## Calculated volume per atom, density and lattice parameter c for crystals of space group Cmcm

I calculated the volume per atom, density and lattice parameter c of 7 crystals of space group Cmcm with r2SCAN+D4, using the unnamed plane-wave code, and collected the results in the following table.

\begin{tabular}{lrrr}
\hline
crystal & volume per atom (Å³) & density (g/cm³) & c (Å) \\
\hline
Mg3SeS2 & 18.43 & 3.24 & 6.2145 \\
MgSiO3 & 8.06 & 4.14 & 6.6414 \\
AgCNO & 14.76 & 4.22 & 5.8198 \\
KAuS & 26.82 & 5.53 & 6.5536 \\
Ca2AuN & 19.45 & 6.22 & 4.9057 \\
SrBiIO2 & 22.96 & 6.59 & 5.7518 \\
Ga2O3 & 9.13 & 6.82 & 7.1557 \\
\hline
\end{tabular}

The density ranged from 3.24 g/cm³ for Mg3SeS2 to 6.82 g/cm³ for Ga2O3. Sorting the crystals by volume per atom did not bring them into any recognisable order of density. Each density followed from the mean atomic mass divided by the volume per atom. Since the masses were in u and the volumes in Å³, the values were multiplied by 1.6605 to get g/cm³.